The table below lists the band gaps of 10 crystals that contain oxygen, as calculated with G0W0@PBEsol in VASP. The structures used here are those obtained from a previous relaxation with PBE. The column of mean atomic mass is obtained from the formula of each crystal rather than from the calculations.

| crystal | structure | mean atomic mass (u) | band gap (eV) |
|---|---|---|---|
| Li2O | antifluorite | 10.0 | 7.29 |
| TiO2 | P4_2/mnm | 26.6 | 3.13 |
| ZrTi3O8 | P-4m2 | 30.2 | 3.66 |
| ZrO2 | Pca2_1 | 41.1 | 5.37 |
| ZrO2 | rutile | 41.1 | 5.09 |
| SnO2 | P4_2/mnm | 50.2 | 1.93 |
| HfGeO4 | Pc | 52.5 | 5.19 |
| CsNbO3 | Amm2 | 54.8 | 5.85 |
| HfO2 | P4_2/mnm | 70.2 | 5.57 |
| BaO | NiAs type | 76.7 | 3.68 |

The band gap ranges from 1.93 eV for SnO2 to 7.29 eV for Li2O. In these data, knowledge of the band gap gives little indication of the mean atomic mass. Although the band gap of ZrTi3O8 (3.66 eV) is close to that of BaO (3.68 eV), their mean atomic mass differs markedly: 30.2 u against 76.7 u.